The table below lists minimum direct gaps for 14 crystals of space group R3m, calculated with PBE0@PBE in GPAW. Structures were not relaxed at this level but taken from a PBEsol relaxation. Note on the mass column: it is determined by the formula and involves no calculation.

```
crystal  minimum direct gap (eV)  mean atomic mass (u)
KNbO3                      5.496                  36.0
MgZnS2                     4.335                  38.5
MgZnO2                     4.186                  30.4
ZnBeSe2                    4.129                  58.1
Al2AsP                     3.623                  40.0
KLaAsCl                    3.427                  72.1
GaAlP2                     3.381                  39.7
MgZnSe2                    3.345                  61.9
MgZnTe2                    2.879                  86.2
MgPbSeS                    2.253                  85.6
InBSbP                     1.949                  69.6
Al2SbP                     1.673                  51.7
SiGe3                      1.561                  61.5
In2AsP                     1.343                  83.9
```

The minimum direct gap of KNbO3 is the largest in the set (5.496 eV), and that of In2AsP is the smallest (1.343 eV). Sorting by minimum direct gap roughly reverses the order by mean atomic mass, with a larger minimum direct gap usually meaning a lower mean atomic mass. The tendency breaks for KLaAsCl and Al2SbP. Although the minimum direct gap of KLaAsCl (3.427 eV) is larger than that of Al2SbP (1.673 eV), the mean atomic mass of KLaAsCl (72.1 u) is higher than that of Al2SbP (51.7 u). MgZnTe2 and SiGe3 are another exception: MgZnTe2 has the larger minimum direct gap (2.879 eV against 1.561 eV), yet its mean atomic mass is higher (86.2 u against 61.5 u). KLaAsCl and GaAlP2 have nearly the same minimum direct gap (3.427 eV and 3.381 eV) but clearly different mean atomic mass (72.1 u and 39.7 u). The substitution series MgZnO2 4.186 eV, MgZnS2 4.335 eV, MgZnSe2 3.345 eV, MgZnTe2 2.879 eV shows no steady direction in minimum direct gap.